Below you will find 16 crystals of space group Imm2. Their band gap, formation energy and mean nearest-neighbour distance were calculated with revTPSS, and VASP was the program used. Remember that some of these crystals exist only on paper, and calculations of this kind do not show whether all of them can be made.

| crystal | band gap (eV) | formation energy (eV/atom) | mean nearest-neighbour distance (Å) |
|---|---|---|---|
| GaIn2SbAs2 | 0.0 | −0.153 | 2.56 |
| VMo3Si4Ge4 | 0.0 | −0.457 | 2.61 |
| Ti3VSi4Ge4 | 0.0 | −0.436 | 2.63 |
| VW3Si4Ge4 | 0.0 | −0.323 | 2.60 |
| AlIn2SbAs2 | 0.3 | −0.179 | 2.56 |
| Al3B2As3P2 | 0.5 | −0.132 | 2.23 |
| Zn2Hg2SnS5 | 0.7 | −0.344 | 2.44 |
| Zn2Hg2PbS5 | 1.1 | −0.361 | 2.45 |
| MgZn2Hg2S5 | 1.1 | −0.607 | 2.40 |
| Zn3TeSeS | 1.3 | −0.539 | 2.43 |
| Al3Ga2As3P2 | 1.4 | −0.428 | 2.42 |
| Zr2SiGeO8 | 2.3 | −2.667 | 1.87 |
| Hf2SiGeO8 | 2.4 | −2.738 | 1.87 |
| LaScAl2O6 | 3.7 | −3.297 | 1.97 |
| LaYAl2O6 | 4.1 | −3.395 | 1.99 |
| LaLuAl2O6 | 4.4 | −3.373 | 1.97 |

Next, compare band gap and mean nearest-neighbour distance. In this table, a larger band gap usually goes along with a smaller mean nearest-neighbour distance. Looking closely, Zn3TeSeS and Al3B2As3P2 do not fit the pattern. The band gap is 1.3 eV for Zn3TeSeS and 0.5 eV for Al3B2As3P2, while the mean nearest-neighbour distance is 2.43 Å for Zn3TeSeS and 2.23 Å for Al3B2As3P2, so the mean nearest-neighbour distance of Zn3TeSeS is larger.